Calculated densities of states near the Fermi level for crystals that contain germanium

Entries: 7 crystals that contain germanium. Columns: densities of states near the Fermi level, as calculated with PBE in CP2K 2026.2. The crystal structures had been relaxed with rev-vdW-DF2 before these calculations. The atomic mass column is taken from the formula and was not calculated.

| crystal | structure | mean atomic mass (u) | DOS within 0.2 eV of the Fermi level (states/eV per atom) |
|---|---|---|---|
| ZnSiGe2O5 | P3m1 | 35.4 | 0.11 |
| Hf2Si3GeC4 | R3m | 56.2 | 0.17 |
| GePbSe3 | R3m | 103.3 | 0.45 |
| Ga2GeTe4 | R-3m | 103.2 | 0.39 |
| GeSn2C2 | Imm2 | 66.8 | 0.35 |
| GeSn2C3 | P3m1 | 57.7 | 0.20 |
| Ge2SnPbTe5 | P3m1 | 123.2 | 0.48 |

Ranked by density of states near the Fermi level, the crystals stand in the same order as ranked by mean atomic mass, with no exception. Ge2SnPbTe5 has the highest density of states near the Fermi level (0.48 states/eV per atom), ZnSiGe2O5 the lowest (0.11 states/eV per atom).